### On the lattice parameter c, effective electron mass and band gap of crystals of space group P4/nmm that contain fluorine

For 7 crystals of space group P4/nmm that contain fluorine, the lattice parameter c, effective electron mass and band gap were calculated with rev-vdW-DF2 using CP2K, and the results are gathered in the following table. Whereas the other quantities were calculated, the mean atomic mass is obtained directly from the formula of each crystal.

| crystal | c (Å) | mean atomic mass (u) | electron mass (mₑ) | band gap (eV) |
|---|---|---|---|---|
| BaGeF4 | 10.38 | 48 | 0.7 | 4.0 |
| BaCdAsF | 9.62 | 86 | 0.2 | 1.0 |
| PbIF | 9.00 | 118 | 0.4 | 1.8 |
| SrIF | 8.85 | 78 | 0.3 | 4.2 |
| BaIF | 7.97 | 94 | 0.5 | 3.9 |
| SrBrF | 7.34 | 62 | 0.3 | 5.0 |
| SrClF | 6.96 | 47 | 0.6 | 5.9 |

Within this set, SrClF has the largest band gap, at 5.9 eV, whereas BaCdAsF has the smallest band gap, at 1.0 eV. In most cases, a crystal whose mean atomic mass is higher than that of another has the smaller band gap of the two, though some pairs depart from this pattern. The comparison between PbIF and BaCdAsF does not fit this picture. The mean atomic mass of PbIF is 118 u, higher than the 86 u of BaCdAsF, but the band gap of PbIF is larger, at 1.8 eV compared with 1.0 eV.